The table lists work function, surface energy, net spin moment per atom and density of states near the Fermi level for 11 films with (001) faces, calculated with PBEsol in VASP.

```
crystal          crystal structure    film  work function (eV)  surface energy (J/m²)  net moment per atom (μB)  DOS within 0.2 eV of the Fermi level (states/eV per atom)
Co(001)                        fcc  19.0 Å                4.77                   2.96                       1.7                                                       1.17
Mn2AgPdAs2(001)              P-4m2   6.5 Å                4.22                   0.71                       1.5                                                       0.26
Co5Ni(001)                    P2/m  18.0 Å                5.23                   2.58                       1.5                                                       1.12
MnAu2(001)                  I4/mmm  17.2 Å                4.96                   1.62                       1.4                                                       0.44
CoPt(001)                     P2/m   6.5 Å                5.44                   2.08                       1.1                                                       1.18
Fe2Si(001)                  I4/mmm   8.8 Å                4.64                   3.16                       1.0                                                       1.02
Ni(001)                        fcc  10.4 Å                5.05                   2.61                       0.6                                                       1.67
CoCu2(001)                  I4/mmm  16.5 Å                4.73                   1.84                       0.5                                                       0.88
CoCu5(001)                    P2/m  12.4 Å                4.96                   1.70                       0.2                                                       0.71
Al2CoPt(001)                  P2_1   4.7 Å                4.49                   1.97                       0.2                                                       0.77
NaMoF6(001)                  Fm-3m  12.5 Å                5.44                   0.08                       0.1                                                       0.92
```

Of all entries, Fe2Si(001) has the highest surface energy, 3.16 J/m², and NaMoF6(001) the lowest, 0.08 J/m². In general, where the surface energy is higher, the density of states near the Fermi level is higher too.

The tendency does not hold for Fe2Si(001) compared with CoPt(001). Although the surface energy of Fe2Si(001) is higher (3.16 J/m² against 2.08 J/m²), its density of states near the Fermi level, 1.02 states/eV per atom, is lower than the 1.18 states/eV per atom of CoPt(001). The comparison of CoCu5(001) with NaMoF6(001) gives a further deviation. Although the surface energy of CoCu5(001) is higher (1.70 J/m² against 0.08 J/m²), the density of states near the Fermi level of CoCu5(001) is lower (0.71 states/eV per atom against 0.92 states/eV per atom).